## Calculated linear thermal expansion coefficient at 300 K, entropy at 298 K and estimated Vickers hardness for crystals of two elements

Each of the 9 crystals of two elements in the table was calculated with PBEsol in VASP 6.6.1, and the table gives the resulting linear thermal expansion coefficient at 300 K, entropy at 298 K and estimated Vickers hardness.

| crystal | linear thermal expansion at 300 K (×10⁻⁶/K) | entropy at 298 K (J/(K·mol of atoms)) | estimated Vickers hardness (GPa) |
|---|---|---|---|
| Si7Ge (Amm2) | 2.7 | 21.14 | 9 |
| SiC (wurtzite) | 2.3 | 8.65 | 28 |
| BP (zinc blende) | 2.9 | 9.98 | 25 |
| Ge3Sn (P-4m2) | 6.3 | 35.90 | 6 |
| InAs (wurtzite) | 4.8 | 39.40 | 4 |
| SiC (P6_3mc) | 2.3 | 8.67 | 28 |
| GeSn (P-3m1) | 4.0 | 40.32 | 3 |
| SiGe2 (I4_1/amd) | 4.8 | 27.84 | 8 |
| Si3Sn (Fmm2) | 2.6 | 26.32 | 5 |

Separating the table into crystals that contain silicon and those that do not gives mean linear thermal expansion coefficients at 300 K of 2.9 ×10⁻⁶/K for the 5 in the first group and 4.5 ×10⁻⁶/K for the rest. In most pairs of crystals, the one with the higher entropy at 298 K also has the larger linear thermal expansion coefficient at 300 K. A departure from this pattern is seen for GeSn and Ge3Sn. Their entropies at 298 K are 40.32 J/(K·mol of atoms) and 35.90 J/(K·mol of atoms), so GeSn has the higher entropy at 298 K, but the linear thermal expansion coefficients at 300 K are 4.0 ×10⁻⁶/K and 6.3 ×10⁻⁶/K, so the linear thermal expansion coefficient at 300 K of GeSn is smaller.